## Volume per atom and density of crystals of the Cu3Au type: calculated values

The table lists the volume per atom and density of 11 crystals of the Cu3Au type, calculated with PBE in VASP. The mean atomic mass is given for reference. It comes from the formula, not from the calculations.

<table>
<tr><th>crystal</th><th>volume per atom (Å³)</th><th>density (g/cm³)</th><th>mean atomic mass (u)</th></tr>
<tr><td>Ca3C</td><td>23.21</td><td>2.37</td><td>33.06</td></tr>
<tr><td>K3Rh</td><td>37.18</td><td>2.46</td><td>55.05</td></tr>
<tr><td>CaNb3</td><td>20.59</td><td>6.43</td><td>79.70</td></tr>
<tr><td>KAg3</td><td>23.28</td><td>6.47</td><td>90.68</td></tr>
<tr><td>Tl3W</td><td>23.48</td><td>14.09</td><td>199.25</td></tr>
<tr><td>KNb3</td><td>20.86</td><td>6.33</td><td>79.45</td></tr>
<tr><td>TiRh3</td><td>14.23</td><td>10.40</td><td>89.15</td></tr>
<tr><td>CdTe3</td><td>28.43</td><td>7.23</td><td>123.80</td></tr>
<tr><td>B3I</td><td>13.47</td><td>4.91</td><td>39.83</td></tr>
<tr><td>Cs3Si</td><td>53.90</td><td>3.29</td><td>106.70</td></tr>
<tr><td>RhPb3</td><td>25.42</td><td>11.83</td><td>181.13</td></tr>
</table>

Crystals with a higher mean atomic mass mostly have a higher density as well. The tendency does not hold for Cs3Si and CaNb3. Although Cs3Si has the higher mean atomic mass, 106.70 u against 79.70 u, its density of 3.29 g/cm³ is lower than the 6.43 g/cm³ of CaNb3. Volume per atom: 53.90 Å³ for Cs3Si, 20.59 Å³ for CaNb3. This explains why Cs3Si is less dense than CaNb3 despite its heavier atoms, as density equals mean atomic mass over volume per atom. The extremes of density are 14.09 g/cm³ for Tl3W and 2.37 g/cm³ for Ca3C. PBE tends to overestimate volumes slightly. The densities are therefore slightly too low.